## Computed values of maximum zone-centre phonon frequency without LO shift and lattice parameter a for crystals of space group P6_3/mmc that contain bismuth

This table records the maximum zone-centre phonon frequency without LO shift and lattice parameter a calculated for 6 crystals of space group P6_3/mmc that contain bismuth. UPET 0.3.1 was used with PET-OMat-S throughout.

```
crystal  max. phonon at Γ, no LO shift (cm⁻¹)   a (Å)
BaAgBi                                 114.91  5.0515
Pt2Bi3                                 119.40  4.7040
ZrBi                                   177.60  4.2530
Sc2BiP                                 320.96  3.8358
Li3Bi                                  389.02  4.7946
AlBiO3                                 802.07  3.5377
```

In most cases, a larger lattice parameter a went with a lower maximum zone-centre phonon frequency without LO shift. The tendency did not hold for Li3Bi and ZrBi. Li3Bi had a lattice parameter a of 4.7946 Å and a maximum zone-centre phonon frequency without LO shift of 389.02 cm⁻¹, while ZrBi had 4.2530 Å and 177.60 cm⁻¹, so the larger lattice parameter a came with the higher maximum zone-centre phonon frequency without LO shift. Of the crystals in the table, AlBiO3 had the highest maximum zone-centre phonon frequency without LO shift, at 802.07 cm⁻¹, and BaAgBi the lowest, at 114.91 cm⁻¹.